**Calculated volume per atom and density for crystals of space group P-6m2**

This table collects 7 crystals of space group P-6m2. Their volume per atom and density were calculated with the unnamed code at the PBE level. Keep in mind that the mean atomic mass comes from the chemical formula, not from the calculations.

| crystal | mean atomic mass (u) | volume per atom (Å³) | density (g/cm³) |
|---|---|---|---|
| Pd | 106.4 | 15.35 | 11.51 |
| GeCl5 | 41.6 | 32.50 | 2.13 |
| Ni5Cu | 59.5 | 11.08 | 8.91 |
| AlInAsP3 | 51.6 | 23.93 | 3.58 |
| Ti2W3N5 | 71.7 | 10.09 | 11.81 |
| Al2Pt | 83.0 | 16.84 | 8.19 |
| AlGa2As3 | 65.2 | 31.84 | 3.40 |

- The density mostly runs against the volume per atom: when the volume per atom is larger, the density is usually lower.
- An example that goes the other way: the volume per atom of Pd (15.35 Å³) is larger than that of Ni5Cu (11.08 Å³), and still Pd has a higher density, 11.51 g/cm³ compared with 8.91 g/cm³.
- The atoms in Pd weigh 106.4 u on average and those in Ni5Cu weigh 59.5 u. That difference is what makes Pd denser, even with its larger volume per atom.